# Computed values: distance to the site's neighbours, maximum atomic spin moment, density of states near the Fermi level and change in volume per atom of point defects in crystals that contain iron

Here we look at 10 point defects in crystals that contain iron. For each one, the table gives the distance to the site's neighbours, maximum atomic spin moment, density of states near the Fermi level and change in volume per atom as calculated with PBEsol using the unnamed plane-wave code.

| crystal | crystal structure | defect | mean distance to neighbours (Å) | max. spin moment of an atom (μB) | DOS within 0.4 eV of the Fermi level (states/eV per atom) | change in volume (%) |
|---|---|---|---|---|---|---|
| Fe2Si | I4/mmm | Ga-doped, cell of 27 atoms | 2.4065 | 1.246 | 0.883 | 0.84 |
| Fe2B | I4/mcm | 25% Ga | 2.2937 | 1.947 | 0.836 | 11.25 |
| YFe3 | R-3m | 3.7% Co | 2.4765 | 2.044 | 1.035 | 0.17 |
| GaFe3 | Cu3Au type | Mn-doped, cell of 32 atoms | 2.5515 | 2.405 | 0.738 | -0.07 |
| Mn2Fe2Co | I4mm | Pd-doped, cell of 25 atoms | 2.5254 | 2.411 | 1.197 | 0.87 |
| Fe2CoNi2 | I4/mmm | Ag-doped, cell of 25 atoms | 2.5632 | 2.519 | 1.115 | 2.65 |
| FeNi | P4/mmm | Cu-doped, cell of 32 atoms | 2.4853 | 2.677 | 0.815 | 0.26 |
| Mn2Fe3Ni7 | Fmmm | 4.76% Ag | 2.5786 | 2.834 | 1.070 | 2.08 |
| Fe3NiPdPt | Amm2 | Ru-doped, cell of 36 atoms | 2.6333 | 2.893 | 0.791 | 0.55 |
| MnFeNi3Pd3 | Pmmm | 8.33% Li | 2.6403 | 3.623 | 0.722 | -0.70 |

- Looking down the column, Pd-doped Mn2Fe2Co has the highest density of states near the Fermi level in the table (1.197 states/eV per atom), while MnFeNi3Pd3 with 8.33% Li has the lowest (0.722 states/eV per atom).
- Next, compare density of states near the Fermi level and change in volume per atom. In this table, a higher density of states near the Fermi level usually goes along with a larger change in volume per atom.
- Exceptions do occur, such as Pd-doped Mn2Fe2Co compared with Fe2B with 25% Ga. With 1.197 states/eV per atom against 0.836 states/eV per atom, Pd-doped Mn2Fe2Co has the higher density of states near the Fermi level, but its change in volume per atom (0.87 %) is smaller than that of Fe2B with 25% Ga (11.25 %).